# Band gaps of crystals that contain magnesium

GPAW calculations with PBEsol give the band gaps of the 8 crystals that contain magnesium listed here. Structures were relaxed beforehand with PBE. The column of mean atomic mass follows directly from each formula.

| crystal | structure | band gap (eV) | mean atomic mass (u) |
|---|---|---|---|
| MgZnSe2 | P3m1 | 1.467 | 62 |
| Mg14AlSb | P-6m2 | 0.000 | 31 |
| MgZn2Te3 | P3m1 | 1.137 | 90 |
| Mg2ZnCdO4 | P3m1 | 0.726 | 36 |
| Li2MgNb2O7 | I4/mmm | 1.449 | 28 |
| Ba3Mg2Bi3 | P-4m2 | 0.000 | 136 |
| Mg5Ge | R32 | 0.000 | 32 |
| MgCo3C | Pm-3m | 0.000 | 43 |

Crystals that contain zinc (3 in total) average 1.110 eV in band gap, the others 0.290 eV. Here the band gap does not follow the mean atomic mass in any evident way.